## Films that contain aluminium: computed electron affinity, minimum direct gap, ionisation energy and mean nearest-neighbour distance

The table below lists electron affinity, minimum direct gap, ionisation energy and mean nearest-neighbour distance for 10 films that contain aluminium, all calculated with PBE in GPAW 26.7.0.

| crystal | crystal structure | film | electron affinity (eV) | minimum direct gap (eV) | ionisation energy (eV) | mean nearest-neighbour distance (Å) |
|---|---|---|---|---|---|---|
| CaLaAlO4(100) | I4mm | 7.5 Å | 1.66 | 3.2 | 4.84 | 2.03 |
| AlN(11-20) | wurtzite | 9.4 Å | 2.86 | 3.0 | 5.82 | 1.86 |
| CaAl2Ge2(11-20) | P-3m1 | 8.4 Å | 3.50 | 0.5 | 3.85 | 2.63 |
| AlIn2AsP2(11-20) | P3m1 | 4.2 Å | 3.58 | 2.0 | 5.53 | 2.44 |
| AlInAsP(11-20) | R3m | 4.1 Å | 3.63 | 2.0 | 5.57 | 2.41 |
| AlGa2SbAs2(11-20) | P3m1 | 8.4 Å | 3.96 | 1.1 | 4.92 | 2.51 |
| AlCuS2(110) | I-42d | 9.4 Å | 4.05 | 1.7 | 5.55 | 2.25 |
| Al3As2P(11-20) | P3m1 | 7.9 Å | 4.25 | 1.4 | 5.48 | 2.41 |
| Al2AsP(010) | Cm | 7.9 Å | 4.28 | 1.5 | 5.56 | 2.38 |
| GaAlAs2(11-20) | P3m1 | 6.1 Å | 4.44 | 1.0 | 5.38 | 2.46 |

The mean nearest-neighbour distance is largest for CaAl2Ge2(11-20), at 2.63 Å, and smallest for AlN(11-20), at 1.86 Å. Sorting by minimum direct gap mostly sorts by mean nearest-neighbour distance in reverse: crystals with a larger minimum direct gap generally show a smaller mean nearest-neighbour distance. AlIn2AsP2(11-20) goes against this: its minimum direct gap is larger than that of Al2AsP(010) (2.0 eV against 1.5 eV), yet its mean nearest-neighbour distance is larger (2.44 Å against 2.38 Å).